### Computed formation energy and bulk modulus for crystals that contain tantalum

The table below lists the formation energy and bulk modulus of 16 crystals that contain tantalum, all calculated with MACE-MPA-0 in MACE.

```json
[
  {"crystal": "TaAsP4O10 (Pc)", "formation energy (eV/atom)": -1.8367, "bulk modulus (GPa)": 41.13},
  {"crystal": "TaNb3P4 (C2/m)", "formation energy (eV/atom)": -0.5971, "bulk modulus (GPa)": 109.39},
  {"crystal": "Hf2TiTaSi4 (Pmmm)", "formation energy (eV/atom)": -0.3934, "bulk modulus (GPa)": 131.30},
  {"crystal": "HfTaGe2 (P4/mmm)", "formation energy (eV/atom)": -0.2786, "bulk modulus (GPa)": 131.68},
  {"crystal": "TaCd2BiO6 (R-3)", "formation energy (eV/atom)": -1.8677, "bulk modulus (GPa)": 137.01},
  {"crystal": "TiTaAl3Co3 (R-3m)", "formation energy (eV/atom)": -0.2185, "bulk modulus (GPa)": 139.48},
  {"crystal": "ScTaO4 (C2/m)", "formation energy (eV/atom)": -3.3644, "bulk modulus (GPa)": 158.57},
  {"crystal": "Sr3TaNb2O9 (P-3m1)", "formation energy (eV/atom)": -2.9557, "bulk modulus (GPa)": 174.14},
  {"crystal": "Ti2TaNbMo4 (P2/m)", "formation energy (eV/atom)": -0.0833, "bulk modulus (GPa)": 212.75},
  {"crystal": "TaInSi2O8 (I-4m2)", "formation energy (eV/atom)": -2.6327, "bulk modulus (GPa)": 212.87},
  {"crystal": "Ta2NbCo12W (I4/mmm)", "formation energy (eV/atom)": -0.1729, "bulk modulus (GPa)": 238.68},
  {"crystal": "TiTa5Ru6 (P2/m)", "formation energy (eV/atom)": -0.4272, "bulk modulus (GPa)": 241.88},
  {"crystal": "Ta2WMoSi8 (C222)", "formation energy (eV/atom)": -0.4038, "bulk modulus (GPa)": 253.35},
  {"crystal": "Ta3NbV2N3 (P1)", "formation energy (eV/atom)": -0.8609, "bulk modulus (GPa)": 262.51},
  {"crystal": "HfTa3O8 (I4/mmm)", "formation energy (eV/atom)": -2.8091, "bulk modulus (GPa)": 300.25},
  {"crystal": "TaMo2N3 (R32)", "formation energy (eV/atom)": -0.5916, "bulk modulus (GPa)": 402.31}
]
```

The values give no clear sign that the formation energy depends on the bulk modulus here. The bulk modulus ranges from 41.13 GPa for TaAsP4O10 up to 402.31 GPa for TaMo2N3.